## Formation energy and band gap for a set of crystals that contain fluorine

We calculate the formation energy and band gap of 19 crystals that contain fluorine. We use r2SCAN and run the calculations in GPAW 26.7.0. The table below shows the results. The formula fixes the mean atomic mass. The calculations do not produce it.

```
crystal,structure,mean atomic mass (u),formation energy (eV/atom),band gap (eV)
RbAlF4,P4/mbm,31.41,-3.623,8.212
RbAlF4,P4/mmm,31.41,-3.619,8.080
Ba2FeF6,I4/mmm,49.39,-3.539,0.959
BaMgCl2F2,Cm,45.09,-3.237,5.667
ScCuF4,R-3m,30.75,-3.062,1.054
TiCoF6,P4/mmm,27.60,-3.054,0.000
RbNaF2,P4/mmm,36.61,-2.734,5.522
Rb2KAsClF5,I4mm,41.54,-2.530,4.846
Cs4Ni3HgF12,R-3m,56.81,-2.497,2.127
Cs2NaAgF6,Fm-3m,51.07,-2.294,0.000
AlCuPt2F12,P-1,44.29,-2.068,0.792
CsRbAg2F6,I422,54.81,-2.060,0.000
In2CdF4,I4/mmm,59.72,-1.970,2.681
Cs2SBrF6,Fm-3m,49.18,-1.958,0.000
KPtF3,cubic perovskite,58.23,-1.747,0.000
CuF,wurtzite,41.27,-1.065,0.325
CuPbPF,P4/mmm,80.18,-0.672,0.000
CuGePF,P4/mmm,46.54,-0.579,0.000
Ag5I4F,I4/mmm,106.59,-0.461,0.714
```

The 5 crystals that contain rubidium have a mean band gap of 5.332 eV. The others have a mean of 1.023 eV. Crystals with a higher formation energy mostly have a smaller band gap. TiCoF6 has a formation energy of −3.054 eV/atom and a band gap of 0.000 eV. In2CdF4 has a higher formation energy, −1.970 eV/atom. Its band gap, 2.681 eV, is nonetheless larger. This pair goes against the trend.